Volume per atom and density of crystals with the fcc structure

Unnamed-code calculations with LDA provided the volume per atom and density of the 18 crystals with the fcc structure in the table.

| crystal | volume per atom (Å³) | density (g/cm³) |
|---|---|---|
| Lu | 25.6 | 11.37 |
| Na | 33.4 | 1.14 |
| V | 13.0 | 6.51 |
| F | 8.4 | 3.76 |
| Cr | 11.1 | 7.75 |
| I | 30.9 | 6.81 |
| Ag | 16.0 | 11.18 |
| Ni | 10.0 | 9.72 |
| Zn | 13.5 | 8.06 |
| C | 6.9 | 2.91 |
| Be | 7.5 | 2.00 |
| As | 18.1 | 6.86 |
| S | 14.7 | 3.61 |
| Br | 22.9 | 5.78 |
| Sr | 48.6 | 2.99 |
| Mg | 21.8 | 1.85 |
| Sc | 22.4 | 3.33 |
| Ta | 17.8 | 16.93 |

In this table the volume per atom and the density show no clear relation. In terms of atomic quantities, density is the quotient of mean atomic mass and volume per atom. When these are expressed in u and Å³, the result multiplied by 1.6605 is the density in g/cm³.